Using PET-MAD-S 1.6 as implemented in UPET, we computed the distance to the site's neighbours and change in volume per atom of 10 point defects in crystals that contain tin, and the table shows them side by side.

| crystal | crystal structure | defect | mean distance to neighbours (Å) | change in volume (%) |
|---|---|---|---|---|
| KInSn | half-Heusler | Pb-doped, cell of 24 atoms | 3.26 | 0.935 |
| Zr2Hf3Sn | Pmm2 | 25% Pb | 3.18 | 0.594 |
| Pd5GeSn | P4/mmm | Mg-doped, cell of 28 atoms | 2.83 | -0.628 |
| SiGe2Sn | P3m1 | 25% Sb | 2.63 | 0.663 |
| SnS2 | Fd-3m | Ti-doped, cell of 24 atoms | 2.47 | -1.443 |
| Si3Sn5 | Cm | 10% C | 2.30 | -9.429 |
| CdSnO3 | Pnma | 25% Bi | 2.18 | 3.439 |
| Si2GeSnC2 | P3m1 | B-doped, cell of 24 atoms | 2.14 | 1.266 |
| Si4SnC5 | R3m | B-doped, cell of 40 atoms | 1.96 | 0.912 |
| ZnAl2SnO6 | P-3m1 | Ge-doped, cell of 40 atoms | 1.82 | 0.101 |

As far as this table goes, distance to the site's neighbours and change in volume per atom appear unrelated. At the top stands Pb-doped KInSn, whose distance to the site's neighbours of 3.26 Å is the largest in the table. At the other end lies Ge-doped ZnAl2SnO6, at 1.82 Å.